Calculations with PBEsol, run in VASP, provide the minimum direct gap and mean nearest-neighbour distance of the 8 crystals of space group P3m1 listed below.

| crystal | minimum direct gap (eV) | mean nearest-neighbour distance (Å) |
|---|---|---|
| NaAgB2H8 | 3.40 | 1.37 |
| ScBN2 | 1.93 | 1.69 |
| Si3Ge2C5 | 3.11 | 1.91 |
| LiCuBrF | 0.78 | 2.07 |
| SrHfCO | 1.60 | 2.13 |
| LiCuIBr | 1.74 | 2.50 |
| MgHg2PbS4 | 0.45 | 2.54 |
| SrZn2AsP | 0.54 | 2.59 |

At the upper end of the range of minimum direct gaps stands NaAgB2H8 with 3.40 eV, and at the lower end MgHg2PbS4 with 0.45 eV. As a rule, those crystals whose mean nearest-neighbour distance is larger have a minimum direct gap that is smaller. Not every crystal fits. LiCuIBr has a larger mean nearest-neighbour distance than LiCuBrF (2.50 Å against 2.07 Å), but a larger minimum direct gap (1.74 eV against 0.78 eV). A similar mean nearest-neighbour distance does not imply a similar minimum direct gap: LiCuIBr and MgHg2PbS4 have mean nearest-neighbour distances of 2.50 Å and 2.54 Å but minimum direct gaps of 1.74 eV and 0.45 eV.